The table below gives the formation energy, longitudinal speed of sound and Debye temperature of 10 crystals that contain selenium, calculated with PET-OMat-S in UPET.

```
crystal               formation energy (eV/atom)  longitudinal speed of sound (km/s)  elastic Debye temperature (K)
BaHg2SnSe4 (I222)                         -0.693                               2.699                            151
Ge6Te5Se (Cm)                             -0.121                               3.079                            197
SnPb5Se3S3 (Cm)                           -0.533                               3.093                            184
BaLi2SnSe4 (I-42m)                        -1.180                               3.367                            200
Zn3Hg3TeSe3S2 (P31m)                      -0.395                               3.418                            196
ScAgSeS (Cc)                              -1.055                               3.858                            163
MgZnCd6Se5S3 (Cm)                         -0.720                               3.876                            210
Mg3Zn3Cd2Se8 (Cmm2)                       -0.883                               4.098                            235
NaLi7Se4 (P-43m)                          -1.223                               4.650                            341
Mg3Zn2Se2S3 (Cm)                          -1.105                               5.061                            300
```

Of all entries, BaHg2SnSe4 shows the lowest Debye temperature, 151 K, while NaLi7Se4 shows the highest, 341 K. Crystals with a higher Debye temperature tend to have a higher longitudinal speed of sound as well.

For Ge6Te5Se and ScAgSeS, the relation is reversed. The Debye temperature of Ge6Te5Se is higher (197 K against 163 K), but its longitudinal speed of sound is lower (3.079 km/s against 3.858 km/s). The mean Debye temperature is 178 K among the 3 crystals that contain tin and 235 K among those that do not. Calculations of this kind do not show whether all of these crystals can be made, and some of them exist only on paper.